**Crystals of four elements: calculated densities of states near the Fermi level**

For 6 crystals of four elements, we calculated the densities of states near the Fermi level using WC as implemented in SIESTA, and the results are collected here. The crystal structures were relaxed beforehand with rev-vdW-DF2. The mean atomic mass is not a calculated result but follows directly from the formula.

<table>
<tr><th>crystal</th><th>mean atomic mass (u)</th><th>DOS within 0.2 eV of the Fermi level (states/eV per atom)</th></tr>
<tr><td>ZrWTe3Se</td><td>123</td><td>0.33</td></tr>
<tr><td>GeSnPbC</td><td>103</td><td>0.29</td></tr>
<tr><td>TaGeSnC</td><td>96</td><td>0.51</td></tr>
<tr><td>HfGeSnC</td><td>95</td><td>0.56</td></tr>
<tr><td>ZrGeSnC</td><td>74</td><td>0.61</td></tr>
<tr><td>SnGeSiC</td><td>58</td><td>0.18</td></tr>
</table>

At the two ends of the density of states near the Fermi level range sit ZrGeSnC, with 0.61 states/eV per atom, and SnGeSiC, with 0.18 states/eV per atom. The density of states near the Fermi level does not follow the mean atomic mass in any obvious way here.